**Table of films with (11-20) faces with their density of states near the Fermi level and work function**

For 6 films with (11-20) faces, the table gives density of states near the Fermi level and work function. Everything in it was computed with PBEsol+D3(BJ) in Quantum ESPRESSO. For the geometries, I used structures that had already been relaxed with PBEsol, a different method.

| crystal | crystal structure | film | DOS within 0.2 eV of the Fermi level (states/eV per atom) | work function (eV) |
|---|---|---|---|---|
| SrCa2Si6(11-20) | – | 12 Å, Sr at the surface | 0.22 | 3.494 |
| BaCa2Si6(11-20) | – | 12 Å, Ba at the surface | 0.25 | 3.030 |
| CaSi2(11-20) | – | 12 Å, Ca at the surface | 0.22 | 3.985 |
| GaInSbN(11-20) | R3m | 9.7 Å | 0.12 | 4.302 |
| Ca2LaSi6(11-20) | – | 12 Å, La at the surface | 0.29 | 3.769 |
| S(11-20) | Pm-3m | 16.0 Å | 0.47 | 5.099 |

There's no clear trend linking the work function to the density of states near the Fermi level among these crystals. The work function ranges from 3.030 eV for BaCa2Si6(11-20) up to 5.099 eV for S(11-20).